### Calculation record: work function and density of states near the Fermi level of films that contain oxygen

The table lists the calculated work function and density of states near the Fermi level of 9 films that contain oxygen. All values were obtained with vdW-DF-C09 in SIESTA. The geometries had been relaxed with PBEsol before the present calculations.

| crystal | crystal structure | film | work function (eV) | DOS within 0.2 eV of the Fermi level (states/eV per atom) |
|---|---|---|---|---|
| TaCrO4(100) | Cmmm | 6.5 Å | 5.053 | 0.5 |
| Ti3Ir3Se2O10(100) | – | 10 Å, Se at the surface | 5.926 | 0.6 |
| RuO2(001) | rutile | 4.6 Å | 4.405 | 0.7 |
| TiIrO4(100) | – | 10 Å, O at the surface | 5.923 | 0.6 |
| Fe2O3(10-11) | R-3c | 7.8 Å | 5.098 | 0.7 |
| Ti3Ir3S2O10(100) | – | 10 Å, S at the surface | 6.222 | 0.6 |
| MnO(001) | rock salt | 13.0 Å | 3.008 | 0.5 |
| RuWO4(010) | Cmmm | 10.3 Å | 5.304 | 0.4 |
| LiCdO2(11-20) | R-3m | 8.0 Å | 5.401 | 0.9 |

Of all entries, Ti3Ir3S2O10(100) has the largest work function (6.222 eV) and MnO(001) the smallest work function (3.008 eV). In this set, the work function does not follow the density of states near the Fermi level in any clear way. A mean work function of 6.024 eV is found for the 3 crystals that contain titanium, compared with 4.712 eV for the rest.